For 15 crystals that contain germanium I computed the densities of states near the Fermi level with MS2 in GPAW 26.7.0, and the results are collected in the table below. These calculations start from structures that had already been relaxed with PBEsol. The mean atomic mass in the table is not a calculated result but follows directly from the formula.

```
crystal	structure	DOS within 0.2 eV of the Fermi level (states/eV per atom)	mean atomic mass (u)
Si3GeSnC3	Pm	0.178	38.95
Si2GeC	P3m1	0.213	35.20
CoGe	C2/m	0.461	65.78
Si4Ge3SnC2	Cm	0.036	47.30
ZrGe2	Cmcm	0.244	78.83
Ge2SnPb	P-4m2	0.088	117.79
Ta3Si2Ge4	C2	0.388	98.84
TaNbGe2	Pmm2	0.367	104.78
GePb4C3	Amm2	0.178	117.18
TaWSi3Ge	Amm2	0.241	86.95
TiTaGe2	Pmm2	0.426	93.52
SiGe	NiAs type	0.354	50.36
TaVGe2	Pmm2	0.508	94.29
VSiGe	F222	0.546	50.55
TiSiGe	Fdd2	0.345	49.53
```

Comparing the mean atomic mass with the density of states near the Fermi level row by row, no consistent pattern shows up. The mean density of states near the Fermi level is 0.101 states/eV per atom over the 3 crystals that contain tin and 0.356 states/eV per atom over the others.